Exercise on point defects in crystals that contain rhodium: outward shift of the neighbours, maximum shift of a host atom and defect formation energy

The table below lists the outward shift of the neighbours, maximum shift of a host atom and defect formation energy of 11 point defects in crystals that contain rhodium, all calculated with PET-OMat-S in UPET.

| crystal | crystal structure | defect | mean outward shift of neighbours (Å) | max. shift of a host atom (Å) | defect formation energy (eV) |
|---|---|---|---|---|---|
| MgRh2O4 | spinel | Mg vacancy, cell of 27 atoms | 0.14 | 0.147 | 4.333 |
| Al4CuRh | I422 | Al-on-Cu antisite, cell of 24 atoms | 0.09 | 0.162 | 0.535 |
| Li4RhH4 | I4/m | H vacancy, cell of 35 atoms | 0.07 | 0.145 | 0.837 |
| Al2CoRh | P4/mmm | Al-on-Rh antisite, cell of 32 atoms | 0.02 | 0.068 | 2.415 |
| AlRh | CsCl type | Al vacancy, cell of 31 atoms | 0.01 | 0.056 | 0.053 |
| CoRh | WC type | Co vacancy, +2% biaxial strain in the (0001) plane, cell of 35 atoms | 0.01 | 0.058 | 1.471 |
| AlRh3 | P6_3/mmc | Al-on-Rh antisite, cell of 24 atoms | −0.01 | 0.159 | 0.433 |
| TiRh3 | Cu3Au type | Rh-on-Ti antisite, cell of 32 atoms | −0.01 | 0.014 | 3.589 |
| Ti2Al2RhRu3 | I-4m2 | Ru-on-Rh antisite, cell of 32 atoms | −0.02 | 0.034 | 0.782 |
| PtRh | R-3m | Rh vacancy, cell of 31 atoms | −0.02 | 0.064 | 1.152 |
| TiMnRh2 | Heusler | Mn-on-Rh antisite, cell of 32 atoms | −0.04 | 0.038 | 1.047 |

No crystal in the table exceeds the Al-on-Cu antisite in Al4CuRh in maximum shift of a host atom (0.162 Å), and none falls below the Rh-on-Ti antisite in TiRh3 (0.014 Å). Compare the outward shift of the neighbours with the maximum shift of a host atom: where one is larger, the other is usually larger too.

Compare the Al-on-Rh antisite in Al2CoRh with the Al-on-Rh antisite in AlRh3. Although the Al-on-Rh antisite in Al2CoRh has the larger outward shift of the neighbours of the two (0.02 Å against −0.01 Å), its maximum shift of a host atom of 0.068 Å is smaller than the 0.159 Å of the Al-on-Rh antisite in AlRh3. Averaged over the 3 crystals that contain titanium, the maximum shift of a host atom is 0.029 Å. For the remaining crystals the average is 0.107 Å. The defects are neutral, and their energies are for atoms exchanged with the pure elements.